# Formation energy and density of states near the Fermi level of crystals of four elements

This table contains 14 crystals of four elements. Their formation energy and density of states near the Fermi level were computed with PBEsol in GPAW 26.7.0. The mean atomic mass follows from the composition and is therefore not a calculated result.

| crystal | formation energy (eV/atom) | DOS within 0.2 eV of the Fermi level (states/eV per atom) | mean atomic mass (u) |
|---|---|---|---|
| Na2AlTlCl6 (P4/mmm) | -1.225 | 0.077 | 49 |
| MgCdTeSe (P4/mmm) | -0.660 | 0.152 | 86 |
| NiPd3Si2Ge2 (Pm) | -0.527 | 0.266 | 72 |
| AgAu4PdSn2 (R3m) | -0.135 | 0.302 | 155 |
| YAuTeO (P3m1) | -1.373 | 0.343 | 107 |
| SrTiNi2As2 (R3m) | -0.698 | 0.347 | 67 |
| Li4HgRh2Pb (R3m) | -0.267 | 0.358 | 80 |
| Ta2ReMoP4 (P3m1) | -0.735 | 0.408 | 96 |
| Ta2Nb2CN3 (I4/mmm) | -1.035 | 0.447 | 75 |
| TaVMoP3 (P-6) | -0.888 | 0.479 | 70 |
| TiTaSiGe (Pm) | -0.527 | 0.541 | 82 |
| LaPt2GePb (Pmm2) | -0.721 | 0.574 | 162 |
| MnFe2PtGe2 (P3m1) | -0.120 | 0.797 | 84 |
| K2AgWCl6 (Fm-3m) | -1.052 | 1.268 | 58 |

The highest density of states near the Fermi level in the table is found for K2AgWCl6 (1.268 states/eV per atom), the lowest for Na2AlTlCl6 (0.077 states/eV per atom). Within this set, the formation energy gives no clear indication of the density of states near the Fermi level. Although the formation energy is almost equal for Ta2Nb2CN3 (-1.035 eV/atom) and K2AgWCl6 (-1.052 eV/atom), the density of states near the Fermi level differs markedly, being 0.447 states/eV per atom and 1.268 states/eV per atom respectively.